# Worked example: density and lattice parameter a of crystals of space group P6/mmm that contain carbon

Using the unnamed code at the r2SCAN+rVV10 level, we computed the density and lattice parameter a of 8 crystals of space group P6/mmm that contain carbon. The table collects these results. Unlike the other values, the mean atomic mass needs no calculation beyond the formula.

| crystal | mean atomic mass (u) | density (g/cm³) | a (Å) |
|---|---|---|---|
| PdC6 | 25.5 | 4.39 | 4.2969 |
| CuC6 | 19.4 | 3.69 | 4.3201 |
| ZnC6 | 19.6 | 2.23 | 4.2478 |
| NiC6 | 18.7 | 3.79 | 4.3106 |
| LaZn3C2 | 59.8 | 7.33 | 5.3728 |
| YZn3C2 | 51.5 | 6.71 | 5.1752 |
| AgC6 | 25.7 | 3.25 | 4.2389 |
| ScZn3C2 | 44.2 | 6.10 | 5.0869 |

Crystals with a higher density mostly have a larger lattice parameter a as well, although this is a tendency rather than a strict rule. The tendency does not hold for PdC6 and CuC6. The density of PdC6 is higher, 4.39 g/cm³ against 3.69 g/cm³, but its lattice parameter a, 4.2969 Å, is smaller than that of CuC6, 4.3201 Å.